Crystals of three elements and their formation energy, volume per atom and density

The formation energy, volume per atom and density in this table came from PET-OMAD-S calculations run in UPET, one for each of the 8 crystals of three elements.

| crystal | structure | formation energy (eV/atom) | volume per atom (Å³) | density (g/cm³) |
|---|---|---|---|---|
| CsRbCl2 | P-3m1 | −1.963 | 37.7 | 3.18 |
| Ga2BiSb | R3m | −0.027 | 30.0 | 6.50 |
| K2Sb4S7 | C2/c | −0.570 | 26.4 | 3.81 |
| Ge5Sn2Se7 | C2/m | −0.289 | 22.9 | 5.98 |
| AlIn5N6 | P-4m2 | −0.221 | 14.6 | 6.51 |
| Re3P2S3 | P-62m | −0.025 | 14.6 | 10.22 |
| Ta2CN | P3m1 | −0.464 | 13.3 | 12.06 |
| NbAgN2 | R-3m | −0.444 | 13.2 | 7.22 |

Crystals whose volume per atom was larger usually had a density that was lower, with some exceptions. An exception we marked was Ga2BiSb. Its volume per atom of 30.0 Å³ was larger than the 26.4 Å³ of K2Sb4S7, but its density of 6.50 g/cm³ came out higher than the 3.81 g/cm³ of K2Sb4S7. We saw that Ga2BiSb was denser than K2Sb4S7 despite the larger volume per atom. Its atoms were simply heavier on average, at 117.55 u versus 60.74 u. Averaged over the 3 crystals that contain nitrogen, the volume per atom came to 13.7 Å³, and over the rest to 26.3 Å³.